### Calculated values of lattice parameter a, birefringence and static permittivity: crystals with the wurtzite structure

For each of the 6 crystals with the wurtzite structure below, the lattice parameter a, birefringence and static permittivity were calculated with PBEsol, using the unnamed plane-wave code.

| crystal | a (Å) | birefringence, extraordinary less ordinary index | static relative permittivity |
|---|---|---|---|
| SiC | 3.08 | 0.071 | 10.7 |
| AlP | 3.86 | 0.065 | 10.6 |
| MgTe | 4.56 | 0.026 | 8.0 |
| MgSe | 4.22 | 0.031 | 7.3 |
| MgS | 4.03 | 0.029 | 6.8 |
| MgO | 3.30 | 0.031 | 6.2 |

Crystals with a larger lattice parameter a generally have a lower birefringence, though not without exception. The tendency does not hold for AlP and MgO. Although AlP has a larger lattice parameter a (3.86 Å, against 3.30 Å for MgO), its birefringence of 0.065 is higher than the 0.031 of MgO. The lattice parameter a increases steadily through MgO 3.30 Å, MgS 4.03 Å, MgSe 4.22 Å, MgTe 4.56 Å, where a single element is exchanged for the next one down the group. The lattice parameter a is largest for MgTe, at 4.56 Å, and smallest for SiC, at 3.08 Å.